# Table of density of states near the Fermi level and Fermi velocity for crystals with the Heusler structure

Listed below are the density of states near the Fermi level and Fermi velocity of 6 crystals with the Heusler structure. The numbers come from calculations with PW91 as the method and ABINIT 10.8.3 as the code. The geometries come from a prior relaxation with PBEsol, a method other than the one used for the properties. Unlike the other columns, the mean atomic mass needs no calculation. It is fixed by the chemical formula.

```
crystal  mean atomic mass (u)  DOS within 0.2 eV of the Fermi level (states/eV per atom)  mean Fermi velocity (×10⁵ m/s)
MgZn2Ag                    66                                                        0.2                           12.73
InNi2Sn                    88                                                        0.3                            8.49
Ni2AuSn                   108                                                        0.5                            6.80
Ni2CuSn                    75                                                        0.5                            6.45
Ni2PdSn                    86                                                        0.6                            5.80
CoNi2Sn                    74                                                        1.4                            2.00
```

The density of states near the Fermi level spans from 0.2 states/eV per atom for MgZn2Ag to 1.4 states/eV per atom for CoNi2Sn. The density of states near the Fermi level and the Fermi velocity move mostly in opposite directions: a higher density of states near the Fermi level usually goes with a lower Fermi velocity.